For 15 films that contain gold, the work function and surface energy come from calculations with PBEsol in VASP. The table collects them.

| crystal | crystal structure | film | work function (eV) | surface energy (J/m²) |
|---|---|---|---|---|
| Li3Au(110) | Fm-3m | 13.2 Å | 3.16 | 0.69 |
| K2Au3(100) | Immm | 7.3 Å | 3.20 | 0.49 |
| LaAu2(10-11) | P6/mmm | 5.4 Å | 3.40 | 0.86 |
| LiGaAu(110) | half-Heusler | 6.4 Å | 3.63 | 0.70 |
| YAuPb(110) | half-Heusler | 11.9 Å | 3.96 | 1.20 |
| In2CuAu(10-10) | P-3m1 | 3.6 Å | 4.11 | 0.80 |
| AuSn2(111) | fluorite | 15.4 Å | 4.12 | 0.50 |
| InAu(110) | P4/mmm | 13.0 Å | 4.39 | 0.46 |
| AgAu(010) | Pmmn | 8.1 Å | 4.65 | 1.14 |
| AgAu2Sn(001) | Cmcm | 9.8 Å | 4.66 | 0.66 |
| CuAu(110) | P4/mmm | 6.0 Å | 4.99 | 1.43 |
| Cu3Au(111) | Cu3Au type | 10.7 Å | 5.00 | 1.40 |
| Au4Pd(001) | C2/m | 6.0 Å | 5.05 | 1.24 |
| AuPd(10-10) | R-3m | 6.5 Å | 5.30 | 1.59 |
| AuPt3(001) | C2/c | 6.9 Å | 5.84 | 1.65 |

The work function and the surface energy tend to rise together. A larger work function usually comes with a higher surface energy. An exception to the trend: InAu(110) has a larger work function than LaAu2(10-11) (4.39 eV against 3.40 eV), but a lower surface energy (0.46 J/m² against 0.86 J/m²). Likewise, AgAu2Sn(001) and YAuPb(110) run against the tendency. For AgAu2Sn(001), the work function is 4.66 eV and the surface energy is 0.66 J/m². For YAuPb(110), the values are 3.96 eV and 1.20 J/m². So AgAu2Sn(001) has the larger work function but the lower surface energy. AgAu(010) and AgAu2Sn(001) have nearly the same work function, 4.65 eV and 4.66 eV. Their surface energies differ clearly, with 1.14 J/m² against 0.66 J/m².